### Table of mean nearest-neighbour distance and band gap for crystals that contain iodine

Listed below are the mean nearest-neighbour distance and band gap of 18 crystals that contain iodine. All values were calculated with r2SCAN in GPAW.

```
crystal          structure  mean nearest-neighbour distance (Å)  band gap (eV)
AuTe2I                Pmma                                 2.89          0.000
ScP2S4I             P4/mmm                                 2.43          0.000
CaZrPI                 R3m                                 2.80          0.000
TlGeI3    cubic perovskite                                 3.15          0.340
Cs2SnI6              Fm-3m                                 3.18          0.448
Ag3SI                   R3                                 2.64          0.943
CsGeIBr2              Amm2                                 2.91          1.028
InI              rock salt                                 3.48          1.411
K3IO                 Pm-3m                                 2.87          1.615
CsGeI2Br              Pmmm                                 3.12          1.757
InI            zinc blende                                 3.38          2.221
TlI                   Cmcm                                 3.33          2.482
CsPbI3                Pnma                                 3.34          2.864
TlI            zinc blende                                 3.41          2.917
KI               CsCl type                                 3.72          4.051
KSrI3               P4/mbm                                 3.35          4.097
KI               rock salt                                 3.54          4.612
K2ICl               P4/mmm                                 3.37          4.910
```

With almost equal mean nearest-neighbour distance (3.41 Å vs. 3.37 Å), TlI (zinc blende) and K2ICl still differ clearly in band gap (2.917 eV vs. 4.910 eV). Crystals with a larger mean nearest-neighbour distance tend to have a larger band gap. Compared with CsPbI3, InI (rock salt) has the larger mean nearest-neighbour distance (3.48 Å against 3.34 Å), yet its band gap is smaller, at 1.411 eV against 2.864 eV. The 5 crystals that contain potassium have a mean band gap of 3.857 eV, the others one of 1.262 eV.